**Calculated shear modulus, volume per atom, elastic constant C13 and elastic constant C12 for crystals that contain tin**

Values of shear modulus, volume per atom, elastic constant C13 and elastic constant C12 for 13 crystals that contain tin. They were calculated in the unnamed plane-wave code with r2SCAN.

| crystal | structure | shear modulus (GPa) | volume per atom (Å³) | C13 (GPa) | C12 (GPa) |
|---|---|---|---|---|---|
| GeSnO4 | I4_1/a | 61 | 10.3 | 126.49 | 185.86 |
| SnSiO4 | P-42_1m | 141 | 9.8 | 169.03 | 176.27 |
| SnO2 | P4_2/mnm | 98 | 12.1 | 151.89 | 174.60 |
| CoSn | P6/mmm | 81 | 16.6 | 69.10 | 109.41 |
| Sn2SeS | P4/mmm | 32 | 26.0 | 13.62 | 56.11 |
| CdSnAs2 | I-42d | 26 | 28.4 | 44.44 | 43.81 |
| Si3Sn | P3m1 | 52 | 23.5 | 29.13 | 41.57 |
| GeSn2C | P-4m2 | 47 | 21.9 | 55.80 | 41.10 |
| MgSn2As2 | R-3m | 30 | 24.1 | 28.26 | 39.47 |
| ZnSnPF | P4/mmm | 22 | 18.8 | 40.85 | 33.15 |
| SiSn7 | P3m1 | 27 | 33.2 | 21.61 | 30.78 |
| Si3Sn | P-4m2 | 53 | 23.4 | 51.42 | 26.69 |
| GeSnPb4 | P3m1 | 15 | 37.5 | 24.17 | 22.41 |

For shear modulus, the top value is 141 GPa, for SnSiO4. The bottom value is 15 GPa, for GeSnPb4. The shear modulus mostly runs against the volume per atom. A larger volume per atom tends to mean a lower shear modulus.

Sn2SeS goes against this: its volume per atom is larger than that of ZnSnPF (26.0 Å³ against 18.8 Å³), yet its shear modulus is higher (32 GPa against 22 GPa). Mean shear modulus: 100 GPa for the 3 crystals that contain oxygen, 38 GPa for the rest.